Calculations with MACE at the MACE-MPA-0 level yielded the mean nearest-neighbour distance, formation energy and transverse speed of sound reported below for 13 crystals of space group Fd-3m.

```
crystal,mean nearest-neighbour distance (Å),formation energy (eV/atom),transverse speed of sound (km/s)
TiNbN2,2.14,-1.3820,4.3
Lu2Si2O7,1.89,-3.3122,3.9
Lu2Ge2O7,1.98,-2.8161,3.7
Lu2Sn2O7,2.11,-2.7572,3.6
Nb2Cd2O7,2.08,-2.1943,3.5
Sn2Sb2O7,2.14,-1.5307,3.3
Sn3N4,2.13,0.1244,3.3
Ta2Cd2O7,2.07,-2.4188,3.3
Hf3N4,2.11,-1.6997,2.7
Cd2Bi2O7,2.18,-1.0382,2.6
Co3Te4,2.47,-0.1644,2.4
Co3Se4,2.32,-0.2860,2.4
AuO2,2.13,0.0872,2.0
```

The transverse speed of sound ranges from 2.0 km/s for AuO2 to 4.3 km/s for TiNbN2. A lower formation energy is mostly found in crystals whose transverse speed of sound is higher. This trend does not hold for every pair, however. Of TiNbN2 and Ta2Cd2O7, TiNbN2 has the higher transverse speed of sound (4.3 km/s against 3.3 km/s), yet its formation energy (−1.3820 eV/atom) is higher than that of Ta2Cd2O7 (−2.4188 eV/atom). The 3 crystals that contain lutetium have a mean transverse speed of sound of 3.7 km/s, while the remaining ones average 3.0 km/s. In the series Lu2Si2O7 3.9 km/s, Lu2Ge2O7 3.7 km/s, Lu2Sn2O7 3.6 km/s, in which a single element is replaced by the next one down its group, the transverse speed of sound decreases at each step.